### Calculated formation energy and density for crystals that contain tungsten

Using UPET 0.3.1 with PET-OMAD-S, we computed the formation energy and density of 15 crystals that contain tungsten. The table summarizes the results.

```
crystal    structure  formation energy (eV/atom)  density (g/cm³)
TaW7            Pm-3                      0.1107            18.83
W4Mo            Fmmm                     -0.0007            17.66
W2C            P-31m                     -0.0706            17.01
TaW2Mo          Cmm2                     -0.0411            16.69
TaNbW2          C2/m                     -0.0334            16.12
W3Mo2           C2/m                     -0.0021            15.86
TaWMo           Fmm2                     -0.0551            15.80
TaWCN           Pmm2                     -0.7510            15.47
WMoC2           Imm2                     -0.2345            12.31
WMo4            Fmmm                     -0.0005            12.23
ZrHfNb2W2       Pmma                     -0.0348            12.17
WSb2            Pnnm                      0.3382            10.48
Al3W2         I4/mmm                      0.0924             9.74
Zr2TaWSi4       Pmmm                     -0.3289             8.51
Al3W          I4/mmm                     -0.1246             7.38
```

Within this set, density and formation energy appear unrelated. The highest density in the table belongs to TaW7 (18.83 g/cm³), the lowest to Al3W (7.38 g/cm³).